# Worked example with crystals that contain yttrium and their density and band gap

Each row of the table below is one of 13 crystals that contain yttrium. The columns give the density and band gap, which we calculated with SCAN in VASP 6.6.1. Whether all of these crystals can be made was not something these calculations revealed. Some of them are found only on paper.

```
crystal	structure	density (g/cm³)	band gap (eV)
YClO	P4/nmm	4.6	5.573
LaYAl2O6	R32	6.0	5.093
LuYO3	P2/m	7.9	4.550
LaLuY2O6	Pm	7.0	4.416
La2YTaO7	Cmmm	6.8	3.718
YN	rock salt	5.8	0.592
YPtSb	half-Heusler	9.7	0.191
YP	rock salt	4.4	0.000
Y2AsP	P4/mmm	5.0	0.000
YAg	CsCl type	7.0	0.000
YAl2Si2	P-3m1	3.3	0.000
YPd2Si2	I4/mmm	7.1	0.000
YAs	rock salt	5.5	0.000
```

We looked for a trend between the band gap and the density and did not find one in this table.